Calculations with r2SCAN in VASP were carried out for 6 films that contain caesium, and the resulting minimum direct gap, surface energy and mean nearest-neighbour distance are tabulated below.

| crystal | crystal structure | film | minimum direct gap (eV) | surface energy (J/m²) | mean nearest-neighbour distance (Å) |
|---|---|---|---|---|---|
| CsAgCl2(001) | Cmcm | 5.5 Å | 3.42 | 0.166 | 2.780 |
| Cs2Te3(110) | Cmc2_1 | 6.9 Å | 1.38 | 0.146 | 3.179 |
| CsCaBr3(10-10) | P6_3/mmc | 6.7 Å | 5.07 | 0.086 | 3.038 |
| CsGeBr2Cl(010) | Cm | 8.0 Å | 3.50 | 0.090 | 2.669 |
| CsTlICl(110) | P4mm | 3.4 Å | 3.28 | 0.114 | 3.152 |
| Cs2Se(001) | Pnma | 16.0 Å | 2.12 | 0.191 | 3.533 |

Of the crystals listed, Cs2Se(001) has the largest mean nearest-neighbour distance (3.533 Å), while CsGeBr2Cl(010) has the smallest mean nearest-neighbour distance (2.669 Å). As a rule, though not without exceptions, the minimum direct gap is smaller for those crystals whose mean nearest-neighbour distance is larger. The trend does not hold for CsCaBr3(10-10) and CsAgCl2(001): although CsCaBr3(10-10) has the larger mean nearest-neighbour distance of the two (3.038 Å against 2.780 Å), its minimum direct gap of 5.07 eV is larger than the 3.42 eV of CsAgCl2(001). If Cs2Te3(110) is compared with CsTlICl(110), the values of mean nearest-neighbour distance, 3.179 Å and 3.152 Å, are seen to be close, while those of minimum direct gap, 1.38 eV and 3.28 eV, are not.